Calculations with r2SCAN+rVV10 in the unnamed code provided the minimum optical phonon frequency, density of states near the Fermi level and band gap of 9 crystals that contain selenium, which are listed in the table below. The mean atomic mass follows from the chemical formula, so it does not depend on the calculations.

```
crystal            min. optical phonon at Γ (cm⁻¹)  DOS within 0.2 eV of the Fermi level (states/eV per atom)  mean atomic mass (u)  band gap (eV)
Pt2TeSe2S (P3m1)                             31.98                                                       0.24                117.96            0.0
In3SbTe3Se3 (Pm)                             34.16                                                       0.15                108.59            0.0
Ni2SeS (P-6m2)                              102.05                                                       0.63                 57.10            0.0
Cu2SeS (P-6m2)                               92.18                                                       0.70                 59.53            0.0
Hf3Te5Se (R3)                                57.89                                                       0.10                139.16            0.0
Hf2TeSe2S (P3m1)                             20.67                                                       0.18                112.43            0.0
Ti2Se2C (I4/mmm)                            138.67                                                       0.39                 53.14            0.0
Ti3Te5Se (R3)                                88.59                                                       0.42                 95.62            0.0
NbSe2 (CdI2 type)                           151.11                                                       0.60                 83.62            0.0
```

In general, a higher minimum optical phonon frequency goes with a lower mean atomic mass, although the trend is not strict. Hf3Te5Se and Hf2TeSe2S run against this tendency. Hf3Te5Se has the higher minimum optical phonon frequency of the two (57.89 cm⁻¹ and 20.67 cm⁻¹), while its mean atomic mass is higher (139.16 u and 112.43 u). The highest minimum optical phonon frequency in the table belongs to NbSe2 (151.11 cm⁻¹), the lowest to Hf2TeSe2S (20.67 cm⁻¹). Calculations of this kind do not show whether all of these crystals can be made, and some of them exist only on paper.